The table lists mean nearest-neighbour distance and ionisation energy for 8 sheets that contain sulfur. All values were calculated with PBE+D3(BJ) in Quantum ESPRESSO.

```
crystal                    form  mean nearest-neighbour distance (Å)  ionisation energy (eV)
SnS2      turned 180°, S over S                               2.5836                    6.74
In2S3                  3 layers                               2.5806                    6.67
InS       turned 180°, S over S                               2.5316                    6.20
Bi2S3       parallel, S over Bi                               2.7746                    6.11
Sb2SeSI2           single layer                               2.7533                    6.05
GaS                    4 layers                               2.3439                    5.67
Bi2Se2S    parallel, Se over Bi                               2.8727                    5.65
GeS2                   4 layers                               2.2498                    5.64
```

At 6.74 eV, SnS2 has the highest ionisation energy in the table. At the other end stands GeS2, with 5.64 eV. Sorting the table by the ionisation energy does not bring the mean nearest-neighbour distances into any clear order. The ionisation energy hardly separates GaS (5.67 eV) from Bi2Se2S (5.65 eV). The mean nearest-neighbour distance does, at 2.3439 Å against 2.8727 Å.